The table lists 18 point defects in crystals that contain hafnium with their maximum shift of a host atom and outward shift of the neighbours. We calculate all values with MACE-MPA-0+D3(BJ) in MACE.

| crystal | crystal structure | defect | max. shift of a host atom (Å) | mean outward shift of neighbours (Å) |
|---|---|---|---|---|
| HfSe2 | CdI2 type | Se vacancy, cell of 26 atoms | 0.3 | 0.27 |
| ZrHfN2Cl2 | R3m | Zr vacancy, cell of 23 atoms | 0.2 | 0.15 |
| Zr3Hf3N8 | Imm2 | Zr vacancy (6-fold site), cell of 27 atoms | 0.2 | 0.15 |
| Hf3TiO8 | I-42m | O vacancy (3-fold site), cell of 23 atoms | 0.3 | 0.14 |
| ZrHf2TiS8 | P2/m | S vacancy (next to 2 Hf and 1 Ti), cell of 23 atoms | 0.2 | 0.14 |
| ZrHf3Te2Se6 | Pm | Se vacancy (site 1 of 6), cell of 23 atoms | 0.2 | 0.13 |
| HfSn3O8 | Cmmm | Sn vacancy (site 2 of 2), cell of 23 atoms | 0.1 | 0.10 |
| ZrHf3Se3S5 | Cm | Se vacancy (site 3 of 3), cell of 23 atoms | 0.2 | 0.10 |
| ZrHfTi2Se8 | Pm | Hf-on-Ti antisite (site 2 of 2), cell of 24 atoms | 0.1 | 0.07 |
| ZrHf2SnO8 | Pmmm | O vacancy (next to 2 Hf and 1 Zr), cell of 23 atoms | 0.1 | 0.06 |
| ZrHfSi2O8 | I-4m2 | Si vacancy (site 1 of 2), cell of 35 atoms | 0.1 | 0.02 |
| HfPtSnSe6 | P3m1 | Sn-on-Se antisite (site 5 of 6), cell of 36 atoms | 0.1 | 0.02 |
| HfSi2SnO8 | I-4m2 | Si vacancy (site 2 of 2), cell of 35 atoms | 0.0 | 0.01 |
| HfSn2SeS5 | P3m1 | Hf-on-Sn antisite (next to 6 S), cell of 36 atoms | 0.0 | -0.03 |
| Ba2ZrHfO6 | P4/mmm | Zr-on-Ba antisite, cell of 30 atoms | 0.5 | -0.07 |
| HfSiSn2O8 | Cmm2 | O vacancy (site 1 of 4), cell of 23 atoms | 0.6 | -0.11 |
| HfPtSi | half-Heusler | Pt vacancy, cell of 23 atoms | 0.3 | -0.15 |
| ZrHfGe2O8 | I-4 | O vacancy (site 2 of 2), cell of 23 atoms | 0.3 | -0.33 |

At the top of the outward shift of the neighbours scale stands the Se vacancy in HfSe2, with 0.27 Å. At the bottom stands the O vacancy in ZrHfGe2O8, with -0.33 Å. The maximum shift of a host atom neither rises nor falls in any clear way with the outward shift of the neighbours here. Group the crystals. Those that contain silicon (4 of them) average -0.06 Å in outward shift of the neighbours. The remaining ones average 0.06 Å.